**Computed formation energy, maximum zone-centre phonon frequency without LO shift and volume per atom of selected crystals of space group P-3m1**

The calculations used SevenNet-0 as implemented in SevenNet. They were carried out for 7 crystals of space group P-3m1. The table gives the resulting formation energy, maximum zone-centre phonon frequency without LO shift and volume per atom. The mean atomic mass is not a result of the calculations. It follows from the formula.

```
crystal   formation energy (eV/atom)  max. phonon at Γ, no LO shift (cm⁻¹)  volume per atom (Å³)  mean atomic mass (u)
CuIr                           0.075                                   193                  13.5                 127.9
Ag3IBr2                       -0.376                                   112                  26.4                 101.7
Mg2Au3                        -0.461                                   235                  20.5                 127.9
Co2IrSi6                      -0.472                                   389                  13.8                  53.2
Nb4BCS2                       -0.862                                   468                  14.1                  57.3
Sc2InN3                       -1.217                                   569                  11.9                  41.1
Sr2CaO3                       -2.814                                   418                  16.5                  43.9
```

The maximum zone-centre phonon frequency without LO shift ranges from 112 cm⁻¹ for Ag3IBr2 to 569 cm⁻¹ for Sc2InN3. The table shows a tendency. A higher formation energy usually comes with a lower maximum zone-centre phonon frequency without LO shift. An exception appears with CuIr and Ag3IBr2. With 0.075 eV/atom, CuIr has the higher formation energy, while Ag3IBr2 has -0.376 eV/atom. The maximum zone-centre phonon frequency without LO shift of CuIr, 193 cm⁻¹, is higher than the 112 cm⁻¹ of Ag3IBr2.